Calculations with PBE in VASP 6.6.1 provided the effective hole mass and static permittivity of the 6 crystals of space group P2_1/c listed here.

```
crystal,hole mass (mₑ),static relative permittivity
YTaO4,3.5,34.1
ZnGeN2,0.6,10.6
TiO2,1.0,27.9
SiGeO4,1.3,13.9
HfO2,2.4,18.7
HfGeO4,1.9,27.9
```

In general, the effective hole mass is larger where the static permittivity is higher. TiO2 and HfO2 run against this tendency. The static permittivity is 27.9 for TiO2 and 18.7 for HfO2, but the effective hole mass of TiO2, 1.0 mₑ, is smaller than that of HfO2, 2.4 mₑ. Of the crystals in the table, 3 contain germanium. Their mean static permittivity is 17.5, while the others average 26.9.